Point defects in crystals that contain titanium, calculated distance to the site's neighbours and substitution energy

The following distance to the site's neighbours and substitution energy of 16 point defects in crystals that contain titanium come from calculations I ran in the unnamed plane-wave code with PBEsol.

```
crystal,crystal structure,defect,mean distance to neighbours (Å),substitution energy (eV)
Ti8C5,R-3m,"N-doped, cell of 26 atoms",2.128,-2.31
TiTa3C4,Pm-3m,"B-doped, cell of 32 atoms",2.219,0.24
TiFe4Si3,P4/mmm,"P-doped, cell of 32 atoms",2.340,0.75
TiB,Pnma,"Hf-doped, cell of 32 atoms",2.419,0.52
TiCr2,cubic Laves,"Mo-doped, cell of 24 atoms",2.466,0.34
TiPtTeSe3,–,"P-doped, sheet, cell of 36 atoms",2.473,0.74
HfTiSe2S2,–,"P-doped, sheet, cell of 36 atoms",2.479,2.28
PbTiO3,P4mm,"Ge-doped, cell of 40 atoms",2.546,0.48
Ti5Si3,P6_3/mcm,"V-doped, cell of 48 atoms",2.547,0.09
TiNiSi2,Pmmm,"Zn-doped, cell of 32 atoms",2.678,0.78
TiSe,NiAs type,"Te-doped, cell of 36 atoms",2.695,1.34
Ti3TaSi8,Cm,"Zr-doped, cell of 24 atoms",2.730,-0.14
BaSrTi2O6,Cm,"Ca-doped, cell of 40 atoms",2.785,0.23
TiAu2,I4/mmm,"Hf-doped, cell of 27 atoms",2.825,-0.35
BaTiO3,R3m,"Rb-doped, cell of 45 atoms",2.862,4.84
Ti5Ga4,P6_3/mcm,"Pb-doped, cell of 36 atoms",2.897,0.77
```

- Rb-doped BaTiO3 has the highest substitution energy in the table, at 4.84 eV, and N-doped Ti8C5 the lowest, at -2.31 eV.
- I see no clear relation between substitution energy and distance to the site's neighbours in this table.
- Taking only the 3 crystals that contain oxygen, the mean substitution energy is 1.85 eV, compared with 0.39 eV for all other entries.

I treat the defects as neutral and give their energies for atoms exchanged with the pure elements.